## Carbon interstitials and their density of states near the Fermi level and defect formation energy

For 14 carbon interstitials we compute the density of states near the Fermi level and defect formation energy with PBEsol, using SIESTA, and collect the results in the table below.

| crystal | crystal structure | defect | DOS within 0.4 eV of the Fermi level (states/eV per atom) | defect formation energy (eV) |
|---|---|---|---|---|
| Mg | fcc | C interstitial, cell of 28 atoms | 0.41 | 0.9 |
| Zn7Mo | Fm-3m | C interstitial, cell of 33 atoms | 0.25 | 1.7 |
| ScSn3 | P6_3/mmc | C interstitial, cell of 25 atoms | 0.54 | 1.8 |
| BaSi2 | CdI2 type | C interstitial, cell of 28 atoms | 0.39 | 2.3 |
| MgTl | CsCl type | C interstitial, cell of 33 atoms | 0.39 | 2.8 |
| Nb2SnC | P6_3/mmc | C interstitial, cell of 33 atoms | 0.50 | 3.2 |
| Na2Au | I4/mcm | C interstitial, cell of 25 atoms | 0.32 | 3.6 |
| TaSi2 | P6_422 | C interstitial, cell of 28 atoms | 0.29 | 3.6 |
| Nb2CS | P6_3/mmc | C interstitial, cell of 33 atoms | 0.40 | 3.7 |
| Hf2Ti2C3N | R-3m | C interstitial, cell of 33 atoms | 0.22 | 3.8 |
| MoSiGe | I4mm | C interstitial, cell of 28 atoms | 0.22 | 4.0 |
| Si8GeC7 | Cm | C interstitial, cell of 33 atoms | 0.06 | 4.8 |
| ScN | rock salt | C interstitial, cell of 33 atoms | 0.13 | 5.5 |
| NbN | WC type | C interstitial, cell of 37 atoms | 0.16 | 5.5 |

Among these crystals, the C interstitial in ScSn3 has the highest density of states near the Fermi level, 0.54 states/eV per atom, and the C interstitial in Si8GeC7 the lowest, 0.06 states/eV per atom. The table shows a general tendency for the defect formation energy to drop as the density of states near the Fermi level grows. One exception concerns the C interstitial in Nb2CS and the C interstitial in Zn7Mo: the C interstitial in Nb2CS has the higher density of states near the Fermi level, 0.40 states/eV per atom compared with 0.25 states/eV per atom, but its defect formation energy, 3.7 eV, is higher than the 1.7 eV of the C interstitial in Zn7Mo. Averaged over the 3 crystals that contain nitrogen, the density of states near the Fermi level is 0.17 states/eV per atom. For the rest of the table it is 0.34 states/eV per atom.